## Crystals of space group Pa-3: lattice parameter a and density

The table below lists the lattice parameter a and density of 8 crystals of space group Pa-3, all calculated with revTPSS in VASP.

| crystal | a (Å) | density (g/cm³) |
|---|---|---|
| AuSb2 | 6.6717 | 9.852 |
| PdTe2 | 6.5857 | 8.409 |
| PdSe2 | 6.1924 | 7.395 |
| LiSb2 | 6.5339 | 5.964 |
| PdS2 | 5.9052 | 5.501 |
| SnP2 | 6.3100 | 4.776 |
| P2C | 5.1942 | 3.506 |
| SiP2 | 5.6900 | 3.246 |

The density ranges from 3.246 g/cm³ for SiP2 up to 9.852 g/cm³ for AuSb2. There is a tendency here: the higher the density, the larger the lattice parameter a. It does not hold for every pair. Compare PdSe2 with LiSb2. Although PdSe2 has the higher density of the two (7.395 g/cm³ and 5.964 g/cm³), its lattice parameter a of 6.1924 Å is smaller than the 6.5339 Å of LiSb2.